## Films with (11-20) faces: density of states near the Fermi level and mean nearest-neighbour distance

Here are 10 films with (11-20) faces. Their density of states near the Fermi level and mean nearest-neighbour distance were calculated with PBEsol in Quantum ESPRESSO 7.5.

```
crystal,crystal structure,film,DOS within 0.2 eV of the Fermi level (states/eV per atom),mean nearest-neighbour distance (Å)
SrAl2(11-20),P6/mmm,6.9 Å,0.87,2.875
TiNbCN(11-20),P3m1,7.4 Å,0.61,2.057
NiSe(11-20),R3m,9.8 Å,0.52,2.318
MoN(11-20),WC type,8.5 Å,0.63,2.105
TiNiSi4(11-20),R-3m,3.6 Å,0.49,2.299
MoB2(11-20),P6/mmm,6.0 Å,0.53,1.926
NiS(11-20),R3m,4.7 Å,0.73,2.187
SrLa(11-20),WC type,11.6 Å,1.90,3.517
IrRu(11-20),WC type,9.5 Å,1.37,2.584
RhRu(11-20),R-3m,8.0 Å,1.44,2.543
```

The density of states near the Fermi level and the mean nearest-neighbour distance tend to move together: higher density of states near the Fermi level, larger mean nearest-neighbour distance. An exception: TiNbCN(11-20) has a higher density of states near the Fermi level than TiNiSi4(11-20) (0.61 states/eV per atom, 0.49 states/eV per atom), and still its mean nearest-neighbour distance is smaller (2.057 Å, 2.299 Å). MoN(11-20) and NiSe(11-20) also break the trend: MoN(11-20) has the higher density of states near the Fermi level (0.63 states/eV per atom against 0.52 states/eV per atom), yet its mean nearest-neighbour distance is smaller (2.105 Å against 2.318 Å). The density of states near the Fermi level averages 0.58 states/eV per atom over the 3 crystals that contain nickel and 1.05 states/eV per atom over the rest.